Worked example: the basal-plane Drude plasma energy, elastic constant C13 and shear modulus of crystals that contain cobalt

In this example we consider 14 crystals that contain cobalt. For each of them the basal-plane Drude plasma energy, elastic constant C13 and shear modulus were calculated at the PBEsol level using VASP, and the results are collected in the following table.

```
crystal	structure	basal-plane Drude plasma energy (eV)	C13 (GPa)	shear modulus (GPa)
Co2NiIr	P4/mmm	6.38	185	130.0
TaCo2Ag	P4/mmm	2.86	197	108.0
ScCo2Si2	I4/mmm	3.40	113	96.6
CoCu	WC type	6.77	103	72.8
Ta2Al3Co	R-3m	3.52	114	118.3
CoCu2Ag	P-6m2	6.62	98	53.7
CaCo2Ge2	I4/mmm	3.32	70	67.1
LaCo2Si2	I4/mmm	3.28	101	79.3
CoNiPd	P3m1	6.76	127	95.6
CoPtO2	R-3m	5.54	179	109.2
Al3CoNiRu	P3m1	4.36	106	98.9
FeCo	WC type	6.32	171	156.6
TaCo2Rh	P4/mmm	4.57	200	153.1
CoPt	P4/mmm	7.28	184	125.8
```

Among these crystals, the basal-plane Drude plasma energy is highest for CoPt and lowest for TaCo2Ag, with values of 7.28 eV and 2.86 eV respectively. We find no clear connection between elastic constant C13 and basal-plane Drude plasma energy among these crystals. The 3 crystals that contain tantalum have a mean basal-plane Drude plasma energy of 3.65 eV, while the others have a mean of 5.46 eV. Compare CoCu with LaCo2Si2. With an elastic constant C13 of 103 GPa and 101 GPa respectively, they are very close in this respect, whereas the basal-plane Drude plasma energy is 6.77 eV for CoCu and 3.28 eV for LaCo2Si2.